### Calculated volume per atom and density of crystals that contain neodymium

In this section I turn to 10 crystals that contain neodymium. Their volume per atom and density, as listed below, come from calculations with PBE that I carried out in VASP 6.6.1. Unlike the other columns, the mean atomic mass requires no calculation of the kind described here, since it is fixed by the formula.

```
crystal  structure  mean atomic mass (u)  volume per atom (Å³)  density (g/cm³)
Nd3Si2I       Cmmm                102.63                 47.65              3.6
NdAl2S        P4mm                 57.57                 21.25              4.5
Nd2Y2Cl       P6mm                100.35                 36.94              4.5
KNd2Sb3     I4/mmm                115.48                 42.50              4.5
NdS5         F-43m                 50.76                 17.36              4.9
Nd3Si2I        R3m                102.63                 33.37              5.1
NdTl2P3      P-62m                107.65                 30.70              5.8
NdHf      P6_3/mmc                161.37                 38.75              6.9
Nd2WAs3     P6/mmm                116.18                 24.16              8.0
NdMo         Fd-3m                120.09                 21.91              9.1
```

A higher density goes, in most cases, with a higher mean atomic mass. Consider NdS5 and Nd3Si2I (Cmmm). The density is 4.9 g/cm³ for NdS5 and 3.6 g/cm³ for Nd3Si2I (Cmmm), so NdS5 has the higher density. Its mean atomic mass, however, is lower: 50.76 u, as against 102.63 u. Comparing Nd3Si2I (Cmmm) with NdS5, the heavier atoms of Nd3Si2I (Cmmm) are outweighed by the larger space they fill. With a volume per atom of 47.65 Å³ against 17.36 Å³, Nd3Si2I (Cmmm) ends up as the less dense crystal. The density ranges from 3.6 g/cm³ for Nd3Si2I (Cmmm) to 9.1 g/cm³ for NdMo.